Below are the mean nearest-neighbour distance and minimum direct gap of 10 films that contain lithium. All values were calculated with PBE, using GPAW.

```
crystal         crystal structure    film  mean nearest-neighbour distance (Å)  minimum direct gap (eV)
LiInTe2(110)                I-42d  11.5 Å                                2.758                     1.65
Li3Sb(110)                  Fm-3m   9.3 Å                                2.718                     0.91
Li2Te(311)           antifluorite  11.8 Å                                2.686                     2.34
LiGaTe2(110)                I-42d   4.5 Å                                2.578                     2.14
LiGaAsI(11-20)                R3m   8.3 Å                                2.559                     1.37
Li4SeS(11-20)                R-3m  10.4 Å                                2.460                     3.15
LiCl(110)               rock salt  10.7 Å                                2.428                     5.16
Li2ScBiS4(010)               C2/m   3.8 Å                                2.407                     2.89
LiGaS2(110)                 I-42d   6.0 Å                                2.280                     2.72
Li3PS4(100)                 I-42m   5.6 Å                                2.158                     2.68
```

Highest value of mean nearest-neighbour distance: LiInTe2(110), 2.758 Å. Lowest value: Li3PS4(100), 2.158 Å. A larger mean nearest-neighbour distance generally goes with a smaller minimum direct gap. Li4SeS(11-20) and Li3PS4(100) run against this tendency. Li4SeS(11-20) has the larger mean nearest-neighbour distance, 2.460 Å against 2.158 Å, but its minimum direct gap, 3.15 eV, is larger than the 2.68 eV of Li3PS4(100). The same deviation also occurs for Li2Te(311) and LiGaAsI(11-20). With 2.686 Å, Li2Te(311) has the larger mean nearest-neighbour distance of the two (LiGaAsI(11-20): 2.559 Å), yet its minimum direct gap of 2.34 eV is larger than the 1.37 eV of LiGaAsI(11-20).